For 14 crystals that contain mercury we compute the minimum direct gaps with WC, using FLEUR, and collect the results in the table below. All structures enter these calculations after a prior relaxation with r2SCAN. The column of mean atomic masses follows from the formulas and owes nothing to the calculations.

```
crystal,structure,mean atomic mass (u),minimum direct gap (eV)
Mg3HgSe2S2,P3m1,61.95,1.053
Zn3HgS4,Pm,65.62,0.994
Zn3HgSeS3,P3m1,71.49,0.699
Cd5HgS6,P3m1,79.58,0.539
SrHgO2,R-3m,80.05,2.903
Li2HgI4,I-4,103.15,2.025
Na2HgI4,I-4,107.74,2.226
AgHgSI,Pmma,116.86,1.196
HgPb5S6,P-6m2,119.08,1.300
MgHgTe2,I-42d,120.02,0.704
ZnCd4HgTe6,Pm,123.43,0.281
Ag2HgI4,I-4,131.99,1.132
HgTe,P3_121,164.09,0.783
HgTe,P3_221,164.09,0.788
```

For the minimum direct gap, SrHgO2 marks the upper end of the table at 2.903 eV, and ZnCd4HgTe6 marks the lower end at 0.281 eV. The data reveal no systematic link between the mean atomic mass and the minimum direct gap. Consider Cd5HgS6 and SrHgO2. Their mean atomic mass nearly coincides at 79.58 u and 80.05 u, while the minimum direct gap takes the distinct values 0.539 eV and 2.903 eV. The calculations say nothing about whether all of these crystals can be made. Some of them are purely hypothetical.